### Computed Drude plasma energy and mean nearest-neighbour distance for crystals of space group Immm

With PBEsol in VASP 6.6.1, the Drude plasma energy and mean nearest-neighbour distance were calculated for 11 crystals of space group Immm, and the table collects the results. No calculation is needed for the mean atomic mass, which follows from the formula.

\begin{tabular}{lrrr}
\hline
crystal & Drude plasma energy (eV) & mean nearest-neighbour distance (Å) & mean atomic mass (u) \\
\hline
LaY2Se3 & 5.476 & 2.861 & 92.27 \\
NbMo3 & 7.706 & 2.725 & 95.19 \\
Pd2Mo & 5.607 & 2.707 & 102.93 \\
TiMo3 & 6.427 & 2.680 & 83.93 \\
ZrHf2C3 & 3.371 & 2.305 & 80.71 \\
Hf2TiC3 & 3.491 & 2.235 & 73.48 \\
Nb2VC3 & 6.255 & 2.151 & 45.46 \\
Ti3C2N & 5.343 & 2.129 & 30.27 \\
ZrNbB4 & 6.626 & 2.023 & 37.90 \\
HfNbB4 & 6.647 & 2.013 & 52.44 \\
TiNbB4 & 6.641 & 1.972 & 30.67 \\
\hline
\end{tabular}

The values of Drude plasma energy and mean nearest-neighbour distance in the table appear unrelated.